**Results for point defects in crystals that contain nickel: density of states near the Fermi level and maximum atomic spin moment**

We calculated the density of states near the Fermi level and maximum atomic spin moment of 10 point defects in crystals that contain nickel with r2SCAN, using the unnamed plane-wave code. The results are collected in the table. Structure relaxation had been done in advance, with PBEsol.

```
crystal     crystal structure                               defect  DOS within 0.4 eV of the Fermi level (states/eV per atom)  max. spin moment of an atom (μB)
Fe2Co3Ni3                Fmmm                             16.7% Al                                                       0.67                              2.92
Al4CoNi3                Im-3m           Si-doped, cell of 32 atoms                                                       0.36                              1.20
Fe3Ni4                   R-3m                             16.7% Ga                                                       0.83                              2.88
FeNiB2                  I-4m2                               25% Cu                                                       0.42                              1.41
ZnFe2Ni3               P4/mmm                             16.7% Pt                                                       0.58                              3.03
Mn2NiAuSb2                R3m  Au-on-Ni antisite, cell of 24 atoms                                                       0.19                              4.20
In2Ni6BiSb               Pmm2                             16.7% Mn                                                       0.57                              3.12
Ni                        hcp                             2.78% Cu                                                       1.43                              0.76
FeCoNi                   I4mm           Mn-doped, cell of 27 atoms                                                       0.69                              3.30
FeNi6Pt                 Fm-3m           Cu-doped, cell of 32 atoms                                                       0.84                              3.23
```

Across the table, the density of states near the Fermi level gave no clear indication of the maximum atomic spin moment. The maximum atomic spin moment was largest for the Au-on-Ni antisite in Mn2NiAuSb2 (4.20 μB) and smallest for Ni with 2.78% Cu (0.76 μB).